Calculated ionisation energy, electron affinity and band gap for 15 single layers. Method PBEsol, program Quantum ESPRESSO. Before the runs, all structures had been relaxed with PBE.

```
crystal,ionisation energy (eV),electron affinity (eV),band gap (eV)
S3Br,5.3,5.08,0.19
Hf6TeSe10S,5.5,5.02,0.49
InCuSe2,5.3,4.32,0.94
NbReS4,5.8,4.55,1.22
WSe2,5.2,3.61,1.54
SiC,5.1,2.62,2.50
VIBrO,5.6,5.07,0.52
In2TeS,5.7,4.45,1.29
Hf3TeSe5,5.2,4.94,0.21
CuInS2,5.7,4.63,1.07
Ti2SeS3,6.4,5.94,0.42
InCuTe2,4.7,4.10,0.60
SrBi2O4,4.8,2.08,2.74
NbReWS6,5.8,4.48,1.30
HgSnCl4,6.9,5.08,1.80
```

Crystals with a larger electron affinity mostly have a smaller band gap. HgSnCl4 and InCuTe2 go against the trend. Electron affinity: 5.08 eV and 4.10 eV. Band gap: 1.80 eV and 0.60 eV, so the band gap of HgSnCl4 is larger. Range of band gap: from 0.19 eV for S3Br to 2.74 eV for SrBi2O4.